We calculated the mean nearest-neighbour distance and minimum direct gap of 14 crystals of four elements with RPBE+D3, using GPAW 26.7.0, and the results are collected in the following table. Unlike the other columns, the mean atomic mass is determined by the formula alone and is not a result of the calculations.

\begin{tabular}{lrrr}
\hline
crystal & mean nearest-neighbour distance (Å) & minimum direct gap (eV) & mean atomic mass (u) \\
\hline
GaInTeSe (R3m) & 2.656 & 0.405 & 97.8 \\
NaSrIn3P4 (P-43m) & 2.674 & 0.416 & 64.3 \\
SnPbAsP (R3m) & 2.610 & 0.696 & 108.0 \\
KLaSn2O6 (P4/mmm) & 2.211 & 1.792 & 51.1 \\
CuAg2Br2Cl (P3m1) & 2.743 & 0.230 & 79.1 \\
AlGaPN (Pmc2\_1) & 2.060 & 0.387 & 35.4 \\
Ga4TeSe2S (P3m1) & 2.487 & 0.681 & 74.6 \\
GaTlTeSe (R3m) & 2.677 & 0.218 & 120.2 \\
AlGaInP3 (Cm) & 2.405 & 1.645 & 50.7 \\
AlBPN (P-6m2) & 1.835 & 0.540 & 20.7 \\
GaBPN (P-6m2) & 1.877 & 0.560 & 31.4 \\
SnPbSbP (R3m) & 2.665 & 0.750 & 119.7 \\
Na2CuBr2Cl (P3m1) & 2.758 & 1.535 & 50.8 \\
AlGa2BP4 (Pm) & 2.189 & 0.831 & 37.6 \\
\hline
\end{tabular}

The data suggest that the mean atomic mass is generally higher in crystals whose mean nearest-neighbour distance is larger. An exception is Na2CuBr2Cl: its mean nearest-neighbour distance (2.758 Å) is larger than that of SnPbAsP (2.610 Å), yet its mean atomic mass (50.8 u) is lower than that of SnPbAsP (108.0 u). A further exception is found for CuAg2Br2Cl and SnPbSbP. Although CuAg2Br2Cl has the larger mean nearest-neighbour distance (2.743 Å against 2.665 Å), its mean atomic mass is lower than that of SnPbSbP (79.1 u against 119.7 u). The mean nearest-neighbour distance ranges from 1.835 Å for AlBPN to 2.758 Å for Na2CuBr2Cl. Comparable values of the mean nearest-neighbour distance (2.674 Å for NaSrIn3P4, 2.677 Å for GaTlTeSe) are accompanied by distinctly different values of the mean atomic mass (64.3 u and 120.2 u). Calculations of this kind do not establish whether all of these crystals can be made, and some of them exist only on paper.